### Band gaps across crystals that contain magnesium

The table below lists the band gaps of 9 crystals that contain magnesium, calculated with PBE+D3 in GPAW 26.7.0. All crystal structures had first been relaxed with PBE, and the calculations were then carried out on those structures. Only the mean atomic mass stands apart from the calculated values, because it is determined by the formula.

| crystal | mean atomic mass (u) | band gap (eV) |
|---|---|---|
| Mg2SiGeO6 (Cm) | 24.53 | 3.2 |
| Mg4SiSnO8 (P2/m) | 26.57 | 3.4 |
| MgZnF4 (P-42_1m) | 27.61 | 4.7 |
| MgZnCdS2O (Cmc2_1) | 47.04 | 1.1 |
| Mg2CuAg (P4/mmm) | 55.01 | 0.0 |
| MgZnSe2 (P3m1) | 61.91 | 1.6 |
| Mg2AsI (R3m) | 62.61 | 0.6 |
| MgZnCd2Se4 (Pc) | 78.80 | 1.0 |
| MgZnHgTe3 (P3m1) | 112.18 | 0.4 |

In the table, MgZnF4 has the largest band gap and Mg2CuAg the smallest, with values of 4.7 eV and 0.0 eV respectively. The table suggests that the mean atomic mass generally runs against the band gap: crystals whose band gap is larger mostly have a mean atomic mass that is lower. Looking closely, MgZnCd2Se4 and Mg2CuAg do not fit the pattern. The band gap is 1.0 eV for MgZnCd2Se4 and 0.0 eV for Mg2CuAg, while the mean atomic mass is 78.80 u for MgZnCd2Se4 and 55.01 u for Mg2CuAg, so the mean atomic mass of MgZnCd2Se4 is higher.